**Distance to the site's neighbours and change in volume per atom for point defects in crystals that contain oxygen**

The following distance to the site's neighbours and change in volume per atom of 13 point defects in crystals that contain oxygen come from calculations I ran in UPET 0.3.1 with PET-OMat-S.

| crystal | crystal structure | defect | mean distance to neighbours (Å) | change in volume (%) |
|---|---|---|---|---|
| Hf2SiGeO8 | I-4 | V-doped, cell of 24 atoms | 2.143 | −2.3 |
| HfSi2SnO8 | I-4m2 | 25% B | 1.503 | −2.0 |
| Zr3HfO8 | P-4m2 | 8.33% Ta | 1.932 | −0.7 |
| Na2Cu2TeO6 | C2/m | N-doped, cell of 44 atoms | 1.940 | 0.3 |
| ScAl2GaO6 | R3 | Ge-doped, cell of 40 atoms | 1.941 | 0.4 |
| CaV2O5 | Pmmn | Fe-doped, cell of 32 atoms | 1.791 | 0.5 |
| Mg5ZnO6 | P2/m | N-doped, cell of 24 atoms | 2.154 | 1.3 |
| NbGaO4 | C2/m | 25% Zn | 2.112 | 1.4 |
| MgZnO2 | P-4m2 | 25% Ga | 1.952 | 2.1 |
| AlGaO3 | R3c | Cd-doped, cell of 40 atoms | 2.270 | 2.4 |
| VAlO4 | P6_3mc | Pb-doped, cell of 36 atoms | 2.251 | 4.2 |
| Ba2NbFeO6 | P4/mmm | 16.7% F | 2.222 | 5.1 |
| MgAl2O4 | spinel | Sb-doped, cell of 28 atoms | 2.182 | 5.3 |

I find the largest value of change in volume per atom for Sb-doped MgAl2O4, 5.3 %, and the smallest for V-doped Hf2SiGeO8, −2.3 %. On the whole, the change in volume per atom rises with the distance to the site's neighbours, though not for every pair. The tendency does not hold for V-doped Hf2SiGeO8 and Fe-doped CaV2O5. Although V-doped Hf2SiGeO8 has the larger distance to the site's neighbours, 2.143 Å compared with 1.791 Å, its change in volume per atom of −2.3 % is smaller than the 0.5 % of Fe-doped CaV2O5. With distance to the site's neighbours values of 2.143 Å and 2.154 Å, V-doped Hf2SiGeO8 and N-doped Mg5ZnO6 are almost equal in this respect, yet their change in volume per atom differs clearly: −2.3 % against 1.3 %. The 3 crystals that contain hafnium have a mean change in volume per atom of −1.7 %, against 2.3 % for the others.